Calculated Young's modulus, Poisson's ratio, mean nearest-neighbour distance and bulk modulus across crystals that contain hafnium

The table below lists the Young's modulus, Poisson's ratio, mean nearest-neighbour distance and bulk modulus of 9 crystals that contain hafnium, all calculated with r2SCAN+D3(BJ) in the unnamed plane-wave code.

```json
[
  {"crystal": "Mg2HfSiO6", "structure": "R3", "Young's modulus (GPa)": 260.0, "Poisson's ratio": 0.251, "mean nearest-neighbour distance (Å)": 1.87, "bulk modulus (GPa)": 174},
  {"crystal": "BaSrHfTiO6", "structure": "Pmm2", "Young's modulus (GPa)": 248.6, "Poisson's ratio": 0.242, "mean nearest-neighbour distance (Å)": 2.11, "bulk modulus (GPa)": 160},
  {"crystal": "ZrHfTiGeO8", "structure": "P2", "Young's modulus (GPa)": 150.9, "Poisson's ratio": 0.372, "mean nearest-neighbour distance (Å)": 1.92, "bulk modulus (GPa)": 196},
  {"crystal": "HfMoS4", "structure": "P-6m2", "Young's modulus (GPa)": 68.5, "Poisson's ratio": 0.274, "mean nearest-neighbour distance (Å)": 2.48, "bulk modulus (GPa)": 51},
  {"crystal": "ZrHf2Se2S4", "structure": "C2/m", "Young's modulus (GPa)": 60.8, "Poisson's ratio": 0.216, "mean nearest-neighbour distance (Å)": 2.57, "bulk modulus (GPa)": 36},
  {"crystal": "ZrHf2PtS8", "structure": "P-1", "Young's modulus (GPa)": 60.3, "Poisson's ratio": 0.229, "mean nearest-neighbour distance (Å)": 2.47, "bulk modulus (GPa)": 37},
  {"crystal": "ZrHf2TeSeS4", "structure": "Cm", "Young's modulus (GPa)": 53.2, "Poisson's ratio": 0.216, "mean nearest-neighbour distance (Å)": 2.59, "bulk modulus (GPa)": 31},
  {"crystal": "HfPtS4", "structure": "C2/m", "Young's modulus (GPa)": 49.9, "Poisson's ratio": 0.278, "mean nearest-neighbour distance (Å)": 2.44, "bulk modulus (GPa)": 37},
  {"crystal": "CaHfBr6", "structure": "Pmma", "Young's modulus (GPa)": 32.0, "Poisson's ratio": 0.290, "mean nearest-neighbour distance (Å)": 2.81, "bulk modulus (GPa)": 25}
]
```

Crystals with a larger mean nearest-neighbour distance mostly have a lower bulk modulus. Compare HfMoS4 with HfPtS4. The mean nearest-neighbour distance is larger for HfMoS4, 2.48 Å against 2.44 Å, and still the bulk modulus of HfMoS4 is higher: 51 GPa against 37 GPa.